The table lists the bulk modulus, elastic constant C44 and elastic constant C13 of 18 crystals of space group R3m, calculated at the Stillinger-Weber level with LAMMPS.

| crystal | bulk modulus (GPa) | C44 (GPa) | C13 (GPa) |
|---|---|---|---|
| Cd7Se3S4 | 58 | 34 | 30 |
| Cd5Hg2S7 | 63 | 33 | 36 |
| Zn2Cd2TeSe2S | 67 | 29 | 40 |
| Zn4TeSeS2 | 98 | 29 | 64 |
| Zn5Cd2SeS6 | 82 | 28 | 56 |
| Zn3Cd2Te2S3 | 80 | 27 | 50 |
| Zn3Cd5Se7S | 59 | 26 | 33 |
| CdHgSeS | 57 | 26 | 36 |
| Cd2Hg5S7 | 66 | 26 | 44 |
| Cd3Hg4Se3S4 | 59 | 25 | 38 |
| Zn4CdTe2Se3 | 67 | 22 | 41 |
| Zn6CdTe4Se3 | 64 | 21 | 41 |
| ZnS | 80 | 21 | 63 |
| Hg5Se2S3 | 61 | 20 | 43 |
| Cd4Hg4Te3Se4S | 49 | 19 | 32 |
| ZnCd4Te5 | 45 | 17 | 29 |
| HgCdTe2 | 42 | 15 | 29 |
| ZnHg4Te4Se | 46 | 14 | 33 |

Crystals with a higher elastic constant C13 tend to have a higher bulk modulus. One departure from the trend concerns Hg5Se2S3 and Zn2Cd2TeSe2S: the elastic constant C13 of Hg5Se2S3 is higher (43 GPa versus 40 GPa), yet its bulk modulus (61 GPa) is lower than that of Zn2Cd2TeSe2S (67 GPa). Another deviation is found for ZnHg4Te4Se relative to Cd7Se3S4. Despite a higher elastic constant C13 (33 GPa versus 30 GPa), ZnHg4Te4Se has a bulk modulus of 46 GPa, which is lower than the 58 GPa obtained for Cd7Se3S4. For the 14 entries that contain cadmium, the mean elastic constant C13 amounts to 38 GPa, as against 51 GPa for the rest.